The elastic constant C44, elastic constant C11 and Young's modulus of crystals that contain palladium

For this report, the elastic constant C44, elastic constant C11 and Young's modulus of 9 crystals that contain palladium were calculated with PBE using CP2K, and the results are collected in the following table. The mean atomic mass is included for comparison, and it is obtained from the chemical formula rather than from the calculations.

```
crystal	C44 (GPa)	C11 (GPa)	mean atomic mass (u)	Young's modulus (GPa)
PdPtSe2 (P-3m1)	6	131.33	114.86	28.65
PdS (P4_2/mmc)	14	137.25	69.24	57.56
LiIn2Pd (Heusler)	45	79.83	85.75	65.36
AgAuPd2 (Heusler)	86	139.06	129.42	75.14
YPdBi (half-Heusler)	40	126.43	134.77	98.24
CaPd2 (cubic Laves)	46	127.52	84.31	98.44
AlPd (CsCl type)	80	187.79	66.70	137.19
ScPd3 (Cu3Au type)	84	199.74	91.05	163.42
Pd3Ir (Cu3Au type)	112	287.62	127.87	226.18
```

The Young's modulus ranges from 28.65 GPa for PdPtSe2, which has the lowest Young's modulus, up to 226.18 GPa for Pd3Ir, which has the highest Young's modulus. Crystals with a higher elastic constant C44 tend to have a higher Young's modulus as well, although this is a general tendency and not a strict rule. When AgAuPd2 and CaPd2 are compared, the tendency is reversed: AgAuPd2 has the higher elastic constant C44, 86 GPa against 46 GPa, yet its Young's modulus is lower, 75.14 GPa against 98.44 GPa.